We calculated the band gap and volume per atom of 14 crystals of four elements. The method was LDA. The calculations ran in CP2K 2026.2. The mean atomic mass comes from the formula alone. No calculation was needed for it.

```json
[
  {"crystal": "Cs2CdPbF6 (Fm-3m)", "band gap (eV)": 3.3, "volume per atom (Å³)": 18.9, "mean atomic mass (u)": 70},
  {"crystal": "AlGa2InS6 (Cm)", "band gap (eV)": 1.4, "volume per atom (Å³)": 19.5, "mean atomic mass (u)": 47},
  {"crystal": "Al2GaInP4 (P1)", "band gap (eV)": 1.2, "volume per atom (Å³)": 21.1, "mean atomic mass (u)": 45},
  {"crystal": "Ge4Sn2Te3Se3 (Cm)", "band gap (eV)": 0.2, "volume per atom (Å³)": 25.5, "mean atomic mass (u)": 96},
  {"crystal": "MgHg2Te2S (Imm2)", "band gap (eV)": 0.0, "volume per atom (Å³)": 30.0, "mean atomic mass (u)": 119},
  {"crystal": "Hg4PbTe4Se (R3m)", "band gap (eV)": 0.0, "volume per atom (Å³)": 34.5, "mean atomic mass (u)": 160},
  {"crystal": "GaB3Sb2N2 (P3m1)", "band gap (eV)": 0.0, "volume per atom (Å³)": 12.3, "mean atomic mass (u)": 47},
  {"crystal": "GaInSbAs (Pm)", "band gap (eV)": 0.0, "volume per atom (Å³)": 27.7, "mean atomic mass (u)": 95},
  {"crystal": "Ga3In3Sb5As (Cm)", "band gap (eV)": 0.0, "volume per atom (Å³)": 29.7, "mean atomic mass (u)": 103},
  {"crystal": "SnPbTeSe (P4/mmm)", "band gap (eV)": 0.0, "volume per atom (Å³)": 29.0, "mean atomic mass (u)": 133},
  {"crystal": "SnBiSbS4 (I-4m2)", "band gap (eV)": 0.0, "volume per atom (Å³)": 24.5, "mean atomic mass (u)": 83},
  {"crystal": "Ga3In3As5N (Pm)", "band gap (eV)": 0.0, "volume per atom (Å³)": 22.5, "mean atomic mass (u)": 79},
  {"crystal": "Cd6Sn2TeSe7 (Pm)", "band gap (eV)": 0.0, "volume per atom (Å³)": 23.3, "mean atomic mass (u)": 100},
  {"crystal": "Zn3Hg3Te5Se (P3m1)", "band gap (eV)": 0.0, "volume per atom (Å³)": 29.6, "mean atomic mass (u)": 126}
]
```

Hg4PbTe4Se has the largest volume per atom, with 34.5 Å³. GaB3Sb2N2 has the smallest, with 12.3 Å³. Crystals with a larger volume per atom mostly have a higher mean atomic mass as well. An exception is Al2GaInP4. Its volume per atom of 21.1 Å³ is larger than the 18.9 Å³ of Cs2CdPbF6. Its mean atomic mass of 45 u is lower than the 70 u of Cs2CdPbF6.